**Crystals of space group I4/mmm that contain germanium: volume per atom and density**

Here we list volume per atom and density for 14 crystals of space group I4/mmm that contain germanium. The calculations used PET-MAD-S 1.6 and were run in UPET 0.3.1.

```
crystal,volume per atom (Å³),density (g/cm³)
BaRh2Ge2,21.668,7.49
SrPd2Ge2,19.916,7.43
SrRh2Ge2,19.213,7.58
LaRh2Ge2,18.664,8.72
SiGe2,18.113,5.30
HfAuGe,18.036,13.75
HfAgGe,17.940,11.08
SrNi2Ge2,17.820,6.53
SrCo2Ge2,17.407,6.69
YRh2Ge2,17.353,8.42
LaNi2Ge2,17.124,7.79
CaNi2Ge2,16.358,6.15
CaCo2Ge2,16.019,6.29
HfCuGe,15.832,11.00
```

In this table, the volume per atom says little about the density. Each density in this data set is mean atomic mass divided by volume per atom. Masses are in u and volumes in Å³. Multiplying by 1.6605 gives g/cm³. Series with one element going down a group: HfCuGe 15.832 Å³, HfAgGe 17.940 Å³, HfAuGe 18.036 Å³. Each step gives a higher value of volume per atom. BaRh2Ge2 has the largest volume per atom in the table, 21.668 Å³. HfCuGe has the smallest volume per atom, 15.832 Å³. Of the crystals listed, 4 contain rhodium. On average their volume per atom is 19.224 Å³. The other crystals average 17.456 Å³.